## Crystals that contain oxygen: birefringence, shear modulus and effective electron mass

This table summarizes birefringence, shear modulus and effective electron mass of 14 crystals that contain oxygen, as computed at the PBE level with VASP 6.6.1.

```json
[
  {"crystal": "Na8SO3", "structure": "Pm-3m", "birefringence, extraordinary less ordinary index": 0.00, "shear modulus (GPa)": 22.38, "electron mass (mₑ)": 0.3},
  {"crystal": "GeO2", "structure": "P3_121", "birefringence, extraordinary less ordinary index": 0.03, "shear modulus (GPa)": 26.07, "electron mass (mₑ)": 0.4},
  {"crystal": "Cs2Al2SO3", "structure": "R-3m", "birefringence, extraordinary less ordinary index": 0.05, "shear modulus (GPa)": 34.56, "electron mass (mₑ)": 0.3},
  {"crystal": "SiO2", "structure": "P4_12_12", "birefringence, extraordinary less ordinary index": 0.00, "shear modulus (GPa)": 41.27, "electron mass (mₑ)": 0.5},
  {"crystal": "SiO2", "structure": "P3_221", "birefringence, extraordinary less ordinary index": 0.01, "shear modulus (GPa)": 42.21, "electron mass (mₑ)": 0.5},
  {"crystal": "MgIn4CdO8", "structure": "F-43m", "birefringence, extraordinary less ordinary index": 0.00, "shear modulus (GPa)": 50.13, "electron mass (mₑ)": 0.2},
  {"crystal": "ZrO2", "structure": "P4_2/nmc", "birefringence, extraordinary less ordinary index": -0.16, "shear modulus (GPa)": 50.73, "electron mass (mₑ)": 0.8},
  {"crystal": "LaAlO3", "structure": "R-3c", "birefringence, extraordinary less ordinary index": -0.02, "shear modulus (GPa)": 62.88, "electron mass (mₑ)": 1.0},
  {"crystal": "BaBe3O4", "structure": "P-62c", "birefringence, extraordinary less ordinary index": 0.02, "shear modulus (GPa)": 76.01, "electron mass (mₑ)": 0.5},
  {"crystal": "MgZnO2", "structure": "R-3m", "birefringence, extraordinary less ordinary index": -0.01, "shear modulus (GPa)": 76.49, "electron mass (mₑ)": 0.3},
  {"crystal": "BaSnO3", "structure": "cubic perovskite", "birefringence, extraordinary less ordinary index": 0.00, "shear modulus (GPa)": 88.84, "electron mass (mₑ)": 0.1},
  {"crystal": "ZnAl2O4", "structure": "spinel", "birefringence, extraordinary less ordinary index": 0.00, "shear modulus (GPa)": 99.44, "electron mass (mₑ)": 0.3},
  {"crystal": "SrHfO3", "structure": "cubic perovskite", "birefringence, extraordinary less ordinary index": 0.00, "shear modulus (GPa)": 99.90, "electron mass (mₑ)": 0.5},
  {"crystal": "HfGeO4", "structure": "P-42_1m", "birefringence, extraordinary less ordinary index": 0.12, "shear modulus (GPa)": 110.04, "electron mass (mₑ)": 0.4}
]
```

With 110.04 GPa, the shear modulus of HfGeO4 is the highest in the set. At the other end, Na8SO3 has 22.38 GPa. Across these crystals, shear modulus does not follow birefringence in any evident way.